We used SevenNet 0.13.0 with SevenNet-0+D3(BJ) to calculate the distance to the site's neighbours and change in volume per atom of 8 point defects in crystals that contain antimony. The table shows what came out.

```
crystal    crystal structure                                              defect  mean distance to neighbours (Å)  change in volume (%)
InSb                wurtzite                                            5.56% Pb                           2.9734                   0.9
Ga2SbP                 P-4m2                                            6.25% Ge                           2.4098                   0.1
Al3Ga4Sb7                R3m                          Si-doped, cell of 42 atoms                           2.6267                  -0.1
BiSbSe3                  R3m  7.69% Cd, −0.5% biaxial strain in the (0001) plane                           2.8733                  -0.5
ScPdSb          half-Heusler                          Ti-doped, cell of 24 atoms                           2.5981                  -0.8
SbSeI                   Pnma                                            12.5% Te                           2.9924                  -1.2
GaInSb2                 P3m1                                            5.56% Si                           2.5198                  -1.2
Ga2SbAs                 P3m1                          Ge-doped, cell of 36 atoms                           2.4516                  -1.3
```

The distance to the site's neighbours ranges from 2.4098 Å for Ga2SbP with 6.25% Ge up to 2.9924 Å for SbSeI with 12.5% Te. We looked for a link between the change in volume per atom and the distance to the site's neighbours, but in this table there is no clear one. We split the table into the 4 crystals that contain gallium and the others. The mean distance to the site's neighbours is 2.5020 Å for the first group and 2.8593 Å for the second.